The table lists 12 crystals of three elements with their formation energy and shear modulus. Every value comes from my PET-MAD-S 1.6 calculations in UPET.

```
crystal	structure	formation energy (eV/atom)	shear modulus (GPa)
Ga2In3N5	Imm2	-0.3004	72.3
NaYF4	R-3m	-3.9744	36.5
Cs2IF	P4/mbm	-2.3198	6.3
Ge7SnPb4	Cm	0.2055	21.0
Sc4Cu3Au	Im-3m	-0.4254	41.0
ScBP2	C2/m	-0.6481	67.5
CdSnBi2	I-42d	0.0359	14.3
GePb3C2	P2_1	1.1141	33.6
Al2PN	R3m	-0.8123	68.6
HfPtSi2	Pmc2_1	-0.5690	59.0
Ga5AsN4	Cm	-0.4413	85.7
In8AsP7	Cm	-0.3758	29.0
```

Of all the crystals here, Ga5AsN4 has the highest shear modulus, 85.7 GPa, and Cs2IF the lowest shear modulus, 6.3 GPa. There is no pattern I can make out linking shear modulus to formation energy for these crystals. Among the 3 crystals that contain nitrogen, the mean shear modulus is 75.5 GPa, compared with 34.2 GPa for the remaining ones.